Here are the change in volume per atom and distance to the site's neighbours for 10 point defects in crystals that contain sulfur. All values were calculated with PET-OMat-S+D3(BJ), using UPET 0.3.1.

\begin{tabular}{lrrrr}
\hline
crystal & crystal structure & defect & change in volume (\%) & mean distance to neighbours (Å) \\
\hline
KNiPS4 & P4\_2/mnm & Cs-doped, cell of 28 atoms & 4.3 & 3.5366 \\
In4Se3S & P3m1 & Br-doped, cell of 32 atoms & 1.7 & 2.8354 \\
MoSnS4 & P-6m2 & 25\% Cl & 2.5 & 2.8059 \\
Mo2TeSe2S & P3m1 & I-doped, +1.5\% biaxial strain in the (0001) plane, cell of 24 atoms & 0.2 & 2.7354 \\
HfS3 & P2\_1/m & Sc-doped, +1.5\% biaxial strain in the (001) plane, cell of 32 atoms & -0.1 & 2.6515 \\
W2Mo2TeS7 & P3m1 & Sb-doped, cell of 36 atoms & 2.4 & 2.6033 \\
MoS2 & R3m & 12.5\% As & -1.1 & 2.5595 \\
SnS2 & CdI2 type & 11.1\% Ga, +1.6\% biaxial strain in the (0001) plane & -0.5 & 2.5280 \\
PtSnSe2S2 & P3m1 & As-doped, cell of 36 atoms & -0.5 & 2.4757 \\
WMoS4 & Pmma & Nb-doped, cell of 24 atoms & 0.7 & 2.4457 \\
\hline
\end{tabular}

- Of all the crystals here, Cs-doped KNiPS4 has the largest distance to the site's neighbours (3.5366 Å), while Nb-doped WMoS4 has the smallest (2.4457 Å).
- Looking down the columns, the crystals with the larger distance to the site's neighbours usually also have the larger change in volume per atom.
- MoS2 with 12.5% As and Nb-doped WMoS4 go against this. The distance to the site's neighbours of MoS2 with 12.5% As is larger (2.5595 Å against 2.4457 Å), but its change in volume per atom is smaller than that of Nb-doped WMoS4 (-1.1 % against 0.7 %).